# Formation energy, volume per atom and density for crystals of space group Pmm2

For 12 crystals of space group Pmm2, formation energy, volume per atom and density were calculated with PBE, using VASP 6.6.1.

```
crystal,formation energy (eV/atom),volume per atom (Å³),density (g/cm³)
Cd4TeSe3,-0.573,31.33,5.4
In4AsN3,0.138,18.78,6.4
NiCuSnBi,-0.038,19.74,9.5
In2NiCuAg4,0.027,17.18,9.5
Co5Ru3,0.100,11.92,10.4
AlCuRu2,-0.065,13.58,8.9
In3Cu3AgSn,0.033,19.36,8.2
Al4SbP3,-0.467,22.88,2.9
Ta2Se5,-0.365,26.60,6.7
Nb3VP4,-0.950,15.41,6.1
CaS3,-0.818,21.95,2.6
Ag3Sb,0.071,20.14,9.2
```

Crystals with a higher formation energy mostly have a higher density as well. The trend fails for In4AsN3 against NiCuSnBi. Formation energy: 0.138 eV/atom and −0.038 eV/atom. Density: 6.4 g/cm³ and 9.5 g/cm³. So In4AsN3 has the higher formation energy, yet its density is lower. The 3 crystals that contain indium have a mean formation energy of 0.066 eV/atom, the others one of −0.345 eV/atom.